This entry records calculated bulk modulus, density and shear modulus for 15 crystals that contain germanium. All values were obtained with SevenNet-0 as implemented in SevenNet.

| crystal | structure | bulk modulus (GPa) | density (g/cm³) | shear modulus (GPa) |
|---|---|---|---|---|
| Ca6Ge2SO | Fm-3m | 45 | 2.9 | 24 |
| Si2GeSnO8 | C2 | 18 | 3.2 | 24 |
| Si5Ge6C | P3m1 | 71 | 4.0 | 32 |
| YScSiGeO7 | P1 | 129 | 4.0 | 51 |
| Si4Ge5Sn | Cm | 65 | 4.3 | 24 |
| Ge11C | Cm | 52 | 5.3 | 17 |
| Li4HgGeO4 | C2/m | 69 | 5.4 | 38 |
| Zr3GeO8 | R-3m | 210 | 6.0 | 80 |
| GeTe | rock salt | 59 | 6.1 | 36 |
| VMo2Si5Ge | Cm | 188 | 6.1 | 64 |
| HfIn2GeO7 | Cm | 111 | 6.2 | 37 |
| Co2SiGe | P2_1 | 176 | 7.8 | 67 |
| Ni4Pt2Si5Ge | Pm | 152 | 8.9 | 21 |
| Ti3Ir3Si2Ge | P-6 | 199 | 10.4 | 41 |
| Hf3Fe3GePb2 | P-6 | 102 | 12.2 | 13 |

Crystals with a higher bulk modulus tend to have a higher shear modulus as well. Ni4Pt2Si5Ge and Li4HgGeO4 run against this tendency. Ni4Pt2Si5Ge has the higher bulk modulus of the two (152 GPa against 69 GPa), yet its shear modulus is lower (21 GPa against 38 GPa). Zr3GeO8 shows the highest shear modulus, 80 GPa, whereas Hf3Fe3GePb2 shows the lowest, 13 GPa.